On the density and volume per atom of crystals with the rock-salt structure

The table below lists the density and volume per atom of 11 crystals with the rock-salt structure, as they were calculated with PBE in VASP 6.6.1.

| crystal | density (g/cm³) | volume per atom (Å³) |
|---|---|---|
| FeO | 5.96 | 10.01 |
| AuW | 16.41 | 19.27 |
| HfTa | 13.24 | 22.54 |
| MgGe | 3.67 | 21.94 |
| CrBr | 4.54 | 24.11 |
| CdI | 5.64 | 35.23 |
| BaNd | 4.95 | 47.20 |
| SiBi | 7.80 | 25.24 |
| NaCu | 2.92 | 24.61 |
| TiSi | 3.82 | 16.51 |
| KI | 2.97 | 46.41 |

The volume per atom ranged from 10.01 Å³ for FeO to 47.20 Å³ for BaNd. The values of the volume per atom were scattered without a clear pattern when set against the density.

Density was obtained as the mean atomic mass in u divided by the volume per atom in Å³, multiplied by 1.6605 to give g/cm³. Although NaCu and KI hardly differed in density (2.92 g/cm³ against 2.97 g/cm³), they differed clearly in volume per atom, which was 24.61 Å³ for NaCu and 46.41 Å³ for KI.

The volumes from PBE were expected to be slightly larger than measured, and the densities correspondingly slightly smaller.